### Crystals that contain oxygen: volume per atom, maximum atomic spin moment and band gap on the k-point mesh

For 13 crystals that contain oxygen, the table gives the volume per atom, maximum atomic spin moment and band gap on the k-point mesh obtained from PBE+U calculations in VASP. A gap below 0.1 eV counts as zero.

```
crystal               volume per atom (Å³)  max. spin moment of an atom (μB)  gap on the k-point mesh (eV)
CsTa3Mn2O10 (P4/mmm)                  14.9                               4.7                          1.76
Na11Mn2Tl3O9 (P3)                     17.6                               4.5                          0.57
Ca3MnRu2O9 (P1)                       12.0                               4.4                          0.34
AlFeNiO4 (Imma)                       10.4                               4.3                          2.04
Ba2LaFe3O7 (Fmmm)                     14.9                               4.2                          1.25
LiMnCO4 (Pnma)                        11.9                               3.9                          1.34
KMn2Ag7O6 (C2/m)                      15.7                               3.8                          0.00
SrCr2As2O8 (P1)                       15.6                               3.7                          1.65
Ba3Co2Si4O14 (C2)                     13.8                               3.0                          1.46
Rb3VMn2O8 (P-3m1)                     16.2                               3.0                          0.00
K2CrPd3O6 (R-3m)                      16.7                               2.9                          0.00
Al2CoO4 (spinel)                       9.8                               2.7                          3.47
La4VAgO8 (Cmmm)                       15.2                               1.8                          0.76
```

Taken over the whole table, a smaller volume per atom is mostly found together with a larger band gap on the k-point mesh. Compare SrCr2As2O8 and Ca3MnRu2O9. Although the band gap on the k-point mesh of SrCr2As2O8 is larger (1.65 eV against 0.34 eV), its volume per atom (15.6 Å³) is larger than the 12.0 Å³ of Ca3MnRu2O9. Another exception is CsTa3Mn2O10 compared with LiMnCO4. Although the band gap on the k-point mesh of CsTa3Mn2O10 is larger (1.76 eV versus 1.34 eV), its volume per atom (14.9 Å³) is larger than that of LiMnCO4 (11.9 Å³).